The table lists the volume per atom and density of 20 crystals that contain carbon, calculated with SCAN in VASP. Mean atomic masses are obtained from the formulas, independently of any calculation.

```
crystal            volume per atom (Å³)  mean atomic mass (u)  density (g/cm³)
BaMgC4 (Cmmm)                      19.5                  34.9              3.0
Si5C (I-4m2)                       16.4                  25.4              2.6
SnC (zinc blende)                  16.1                  65.4              6.7
Ti8SeC2S (C222)                    15.8                  43.2              4.5
Zr3C2 (R3m)                        15.8                  59.5              6.3
W4MoAs4C (P3m1)                    14.6                 114.3             13.0
TaNbC (P-3m1)                      13.9                  95.3             11.4
Si3GeSnC3 (C2)                     13.8                  39.0              4.7
Si3Ge2C3 (Fmm2)                    13.3                  33.2              4.2
KCdHCO3 (P-6m2)                    13.2                  30.4              3.8
SiSn2C5 (R3m)                      12.5                  40.7              5.4
VWC2 (P-4m2)                       12.0                  64.7              8.9
LiC (Immm)                         11.6                   9.5              1.4
TaVWC2 (R3m)                       11.3                  88.0             12.9
ZrTiCN (R3m)                       11.2                  41.3              6.1
Ta6NbC7 (R-3m)                     11.0                  90.2             13.6
NbW2MoC4 (Pmm2)                    10.6                  75.6             11.8
TiNbCN (P4/mmm)                    10.4                  41.7              6.7
SnC3 (P-4m2)                       10.3                  38.7              6.3
CrC (rock salt)                     8.3                  32.0              6.4
```

The highest density belongs to Ta6NbC7 (13.6 g/cm³), the lowest density to LiC (1.4 g/cm³). The density and the mean atomic mass tend to rise together.

An exception: CrC, with a higher density than Ti8SeC2S (6.4 g/cm³ against 4.5 g/cm³), has a mean atomic mass of 32.0 u, which is lower than the 43.2 u of Ti8SeC2S. The lower density of Ti8SeC2S comes from the room its atoms occupy (15.8 Å³ per atom, against 8.3 Å³ for CrC). Its mean atomic mass is higher, but density is mean atomic mass divided by volume per atom, and here the volume ratio is the greater. Of the crystals in the table, 3 contain tantalum. Their mean density is 12.6 g/cm³, against 6.0 g/cm³ for the remaining ones.